Calculated values of change in volume per atom, density of states near the Fermi level and distance to the site's neighbours for gallium-doped crystals

Listed below are the change in volume per atom, density of states near the Fermi level and distance to the site's neighbours of 9 gallium-doped crystals, as calculated with r2SCAN in VASP.

| crystal | crystal structure | defect | change in volume (%) | DOS within 0.4 eV of the Fermi level (states/eV per atom) | mean distance to neighbours (Å) |
|---|---|---|---|---|---|
| ReB2 | P6_3/mmc | Ga-doped, cell of 24 atoms | 4.367 | 0.21 | 2.0241 |
| Co2NiS4 | spinel | Ga-doped, cell of 28 atoms | 2.682 | 0.50 | 2.2786 |
| Co9S8 | Fm-3m | Ga-doped, cell of 34 atoms | 4.077 | 0.54 | 2.4741 |
| Co2NiRuSi8 | P4/mmm | Ga-doped, cell of 24 atoms | 3.685 | 0.25 | 2.5191 |
| CdPt3 | Cu3Au type | Ga-doped, cell of 32 atoms | -0.836 | 0.77 | 2.7758 |
| Al3NiPtRh | P4mm | Ga-doped, cell of 24 atoms | 0.231 | 0.36 | 2.7927 |
| Al6CuPt | P4/mmm | Ga-doped, cell of 32 atoms | 0.155 | 0.34 | 2.8519 |
| AlAg | Pm | Ga-doped, cell of 32 atoms | 0.140 | 0.29 | 2.8541 |
| Na2CdPb | F-43m | Ga-doped, cell of 32 atoms | -0.417 | 0.19 | 3.1609 |

The largest distance to the site's neighbours in the table is found for Ga-doped Na2CdPb (3.1609 Å), and the smallest distance to the site's neighbours for Ga-doped ReB2 (2.0241 Å). Crystals with a larger distance to the site's neighbours tend to have a smaller change in volume per atom.

The tendency does not hold for Ga-doped Al6CuPt and Ga-doped CdPt3. With a distance to the site's neighbours of 2.8519 Å, Ga-doped Al6CuPt exceeds Ga-doped CdPt3 (2.7758 Å), but its change in volume per atom, 0.155 %, is larger than that of Ga-doped CdPt3, -0.836 %. The 3 crystals that contain cobalt have a mean distance to the site's neighbours of 2.4239 Å, compared with 2.7432 Å for the remaining crystals.